This table lists the band gap and effective hole mass of 7 crystals that contain strontium, which I calculated with rSCAN in Quantum ESPRESSO 7.5. I took the crystal structures as relaxed with r2SCAN and did not relax them again. The mean atomic mass is not a result of the calculations. It follows directly from each formula.

```
crystal	structure	band gap (eV)	mean atomic mass (u)	hole mass (mₑ)
BaSrO4	P4/mmm	3.0	48.2	2.65
Ba3SrTa2O9	P6_3/mmc	4.2	67.0	2.59
SrO2	I4/mmm	3.5	39.9	2.38
BaSrZrTiO6	F-43m	3.0	46.0	1.23
SrS2	I4/mmm	1.8	50.6	0.90
SrO	rock salt	3.8	51.8	0.88
SrCaO2	R-3m	3.9	39.9	0.88
```

In this table I see no clear relation between the effective hole mass and the mean atomic mass. Of the crystals in the table, 3 contain barium. Their mean effective hole mass is 2.16 mₑ, while the others average 1.26 mₑ.